The band gaps of 8 crystals of space group P-3m1 were obtained from r2SCAN calculations run in Quantum ESPRESSO, and the results are tabulated here. All crystals were taken in structures that had already been relaxed with PBE+D3(BJ). The mean atomic mass in the table was not a result of the calculations but followed from the formula.

\begin{tabular}{lrr}
\hline
crystal & band gap (eV) & mean atomic mass (u) \\
\hline
HC & 3.98 & 6.5 \\
ZrTiS4 & 0.34 & 44.6 \\
VWS4 & 0.00 & 60.5 \\
ZrHfS4 & 0.96 & 66.3 \\
WMoS4 & 0.91 & 68.0 \\
ReMoS4 & 0.00 & 68.4 \\
TaWS4 & 0.00 & 82.2 \\
ReWS4 & 0.00 & 83.0 \\
\hline
\end{tabular}

Where the mean atomic mass was higher, the band gap was usually smaller. ZrHfS4 and ZrTiS4 went against this. With a mean atomic mass of 66.3 u, ZrHfS4 exceeded ZrTiS4, at 44.6 u, yet the band gap of ZrHfS4 was 0.96 eV and thus larger than the 0.34 eV of ZrTiS4.